# Calculated maximum zone-centre phonon frequency without LO shift, mean nearest-neighbour distance and density for crystals that contain selenium

The table below lists the maximum zone-centre phonon frequency without LO shift, mean nearest-neighbour distance and density of 10 crystals that contain selenium, which I calculated with PBEsol in the unnamed code.

| crystal | structure | max. phonon at Γ, no LO shift (cm⁻¹) | mean nearest-neighbour distance (Å) | density (g/cm³) |
|---|---|---|---|---|
| AlSe | Pnnm | 430 | 2.4355 | 3.4 |
| In5CuSe8 | F-43m | 213 | 2.5806 | 6.0 |
| Cd4Te2SeS | Pm | 258 | 2.6242 | 5.6 |
| Ba2Fe2Se2Cl2O | I4/mmm | 276 | 2.6421 | 5.5 |
| HgSe | zinc blende | 124 | 2.6558 | 8.0 |
| Mg3Te2Se | P3m1 | 312 | 2.6757 | 3.7 |
| ZrSe | WC type | 240 | 2.7186 | 7.3 |
| Sc2Se3 | Pnma | 272 | 2.7218 | 5.3 |
| ZnPbSe2 | R-3m | 163 | 2.7667 | 7.8 |
| Pb5SeS4 | C2/m | 216 | 2.9532 | 7.9 |

The maximum zone-centre phonon frequency without LO shift ranged from 124 cm⁻¹ for HgSe up to 430 cm⁻¹ for AlSe. The density and the maximum zone-centre phonon frequency without LO shift tended to move in opposite directions: where the density was higher, the maximum zone-centre phonon frequency without LO shift was mostly lower. This did not hold for Ba2Fe2Se2Cl2O compared with Sc2Se3. With a higher density of 5.5 g/cm³ against 5.3 g/cm³, Ba2Fe2Se2Cl2O still had a higher maximum zone-centre phonon frequency without LO shift, 276 cm⁻¹ against 272 cm⁻¹.